**Overview of the calculated Fermi velocity, density of states near the Fermi level and volume per atom of crystals of space group P4/mmm**

The table reports Fermi velocity, density of states near the Fermi level and volume per atom for 12 crystals of space group P4/mmm. These values were not measured but calculated, with LAK in VASP.

| crystal | mean Fermi velocity (×10⁵ m/s) | DOS within 0.2 eV of the Fermi level (states/eV per atom) | volume per atom (Å³) |
|---|---|---|---|
| LiBi | 13.012 | 0.33 | 25.648 |
| HfTaC2 | 8.921 | 0.24 | 11.919 |
| ZrTaC2 | 8.306 | 0.26 | 12.226 |
| TiTaC2 | 7.544 | 0.28 | 10.879 |
| InBiN2 | 6.933 | 0.16 | 15.435 |
| Ti2CN | 6.229 | 0.31 | 10.059 |
| BaMg2Pb | 5.645 | 0.56 | 34.090 |
| TiNiSi2 | 4.515 | 0.46 | 12.846 |
| TiAl | 4.212 | 0.76 | 16.447 |
| TaNbRu2 | 3.933 | 0.81 | 16.638 |
| NbCo2Ru | 3.434 | 0.87 | 13.395 |
| TiAl2Co | 3.342 | 0.67 | 13.949 |

The density of states near the Fermi level is highest for NbCo2Ru (0.87 states/eV per atom) and lowest for InBiN2 (0.16 states/eV per atom). An inverse relation between density of states near the Fermi level and Fermi velocity is seen: the crystals with a higher density of states near the Fermi level mostly show a lower Fermi velocity. An exception to this tendency is provided by LiBi and InBiN2: LiBi has the higher density of states near the Fermi level of the two (0.33 states/eV per atom against 0.16 states/eV per atom), yet its Fermi velocity (13.012 ×10⁵ m/s) is higher than that of InBiN2 (6.933 ×10⁵ m/s). The density of states near the Fermi level diminishes monotonically as one element is moved down its group: TiTaC2 0.28 states/eV per atom, ZrTaC2 0.26 states/eV per atom, HfTaC2 0.24 states/eV per atom.